# Point defects in crystals that contain gallium: maximum gap near the Fermi level and maximum atomic spin moment

For 11 point defects in crystals that contain gallium I calculated the maximum gap near the Fermi level and maximum atomic spin moment with r2SCAN, running the calculations in the unnamed plane-wave code. The table lists the results.

```
crystal     crystal structure                                      defect  max. gap near the Fermi level (eV)  max. spin moment of an atom (μB)
Ga2O3                    C2/m                  Be-doped, cell of 40 atoms                                 2.5                               0.7
AlGa3In4N8                 Cm  Ga vacancy (site 3 of 3), cell of 31 atoms                                 0.3                               0.6
ScAl2GaN4                  Pm                  Zn-doped, cell of 32 atoms                                 3.3                               0.2
AlGaIn2O6               P-6m2                  Pb-doped, cell of 30 atoms                                 1.2                               0.2
GaAlN2                     Cm           Al interstitial, cell of 37 atoms                                 1.1                               0.1
Ga2TeS2                I4_1md                  Bi-doped, cell of 40 atoms                                 1.2                               0.4
MnGa2Se4                  I-4                                      25% Ge                                 0.2                               4.4
InGaZnO4                  R3m                   N-doped, cell of 28 atoms                                 1.4                               0.5
AlGaO3                    R-3                Ga vacancy, cell of 39 atoms                                 4.2                               0.6
GaBO3                    R-3c                  Cd-doped, cell of 40 atoms                                 3.4                               0.2
Sr6GaN5              P6_3/mcm                   C-doped, cell of 24 atoms                                 0.6                               0.4
```

I find the largest maximum atomic spin moment for MnGa2Se4 with 25% Ge (4.4 μB) and the smallest maximum atomic spin moment for the Al interstitial in GaAlN2 (0.1 μB). The maximum atomic spin moment and the maximum gap near the Fermi level appear unrelated in this set of crystals.